Here are 8 crystals of space group Cmcm that contain oxygen, each with its density, lattice parameter c and minimum direct gap as calculated using HSE06 in the unnamed plane-wave code.

\begin{tabular}{lrrr}
\hline
crystal & density (g/cm³) & c (Å) & minimum direct gap (eV) \\
\hline
SrNiO2 & 5.307 & 4.73 & 3.3 \\
NiPbO2 & 7.350 & 5.13 & 2.6 \\
BaNiO2 & 6.011 & 4.79 & 2.8 \\
CaNiO2 & 4.326 & 4.77 & 3.6 \\
SrO2 & 3.814 & 4.89 & 4.8 \\
Ba2SrO3 & 5.903 & 6.45 & 4.1 \\
YBiSeO2 & 7.604 & 5.44 & 2.8 \\
MgSiO3 & 4.122 & 6.65 & 7.1 \\
\hline
\end{tabular}

No crystal in the table has a minimum direct gap above that of MgSiO3, which comes to 7.1 eV, and none falls below that of NiPbO2, at 2.6 eV. As a loose trend, the density is lower in those crystals whose minimum direct gap is larger. The comparison of Ba2SrO3 with SrNiO2 goes against the trend. With 4.1 eV to 3.3 eV, Ba2SrO3 has the larger minimum direct gap, but with 5.903 g/cm³ to 5.307 g/cm³, its density is the higher of the two.